I calculated the band gaps of 8 crystals of three elements with G0W0@PBEsol in VASP, and the table below lists the results. The crystal structures were relaxed beforehand with PBE+D3(BJ), not with the method used here. The mean atomic mass is not a result of the calculations. It follows directly from the formula.

| crystal | structure | band gap (eV) | mean atomic mass (u) |
|---|---|---|---|
| AuHO | Aem2 | 0.94 | 71.3 |
| Al2PBr | R3m | 1.06 | 41.2 |
| SnSeS | P-3m1 | 1.23 | 76.6 |
| Au2WS4 | P-42m | 1.31 | 100.9 |
| TiSO | P-4m2 | 2.06 | 32.0 |
| HfSO | P-4m2 | 2.84 | 75.5 |
| AlBN2 | P-6m2 | 3.97 | 16.5 |
| BeIBr | Ima2 | 6.39 | 71.9 |

I see no clear relation between the band gap and the mean atomic mass in this table. Of all entries, BeIBr comes out with the largest band gap (6.39 eV), while AuHO has the smallest (0.94 eV).